# A worked example: band gaps in crystals that contain lutetium

We calculated the band gaps of 7 crystals that contain lutetium with HSE06@PBE, running the calculations in GPAW 26.7.0. The table gathers the results. Before these calculations, the crystal structures had been relaxed with a different method, r2SCAN. Unlike the other values, the mean atomic mass is simply worked out from the formula of each crystal.

| crystal | mean atomic mass (u) | band gap (eV) |
|---|---|---|
| CsLuBr2Cl2 (R3m) | 89.76 | 5.46 |
| LuHf2TaO8 (I-4) | 70.07 | 5.82 |
| LuGaO3 (C2/m) | 58.54 | 5.10 |
| LuGaO3 (P6_3/mmc) | 58.54 | 4.28 |
| LuAlO3 (P6_3/mmc) | 49.99 | 5.47 |
| LaLuAl2O6 (P4/mmm) | 46.38 | 4.94 |
| LuYSi2O7 (C2) | 39.28 | 6.64 |

The band gap and the mean atomic mass do not follow each other in any clear way across these crystals. Scanning the band gap column, you will find the largest value for LuYSi2O7, at 6.64 eV, and the smallest for LuGaO3 (P6_3/mmc), at 4.28 eV. CsLuBr2Cl2 and LuAlO3 have nearly the same band gap, 5.46 eV and 5.47 eV, but clearly different mean atomic mass: 89.76 u against 49.99 u.